Crystals that contain lead: band gap and volume per atom

We calculated the band gap and volume per atom of 14 crystals that contain lead with r2SCAN, using VASP. The results are collected in the table.

```
crystal      structure  band gap (eV)  volume per atom (Å³)
Cs2Pb2Br5Cl     I4/mmm           2.07                40.897
GeSn4Pb7            Cm           0.00                38.029
BaSrPb4           P2/m           0.00                36.544
GeSn2Pb3          Imm2           0.00                36.319
BaPb3             R-3m           0.00                34.288
SnPbTeSe           R3m           0.38                30.890
SnPbTeS         P4/mmm           0.00                29.844
MgPb2TeSe2      I4/mmm           0.74                28.393
CdSn2Pb3Se6       Cmmm           0.00                27.786
Pb6SeS5          P-3m1           0.69                27.112
MgPb              Pmma           0.00                25.557
SrPbF4            R-3m           4.98                16.514
PdPbO2            Imma           0.00                15.165
Na6PbO5           I4mm           1.78                13.654
```

We found no clear connection between the volume per atom and the band gap of these crystals.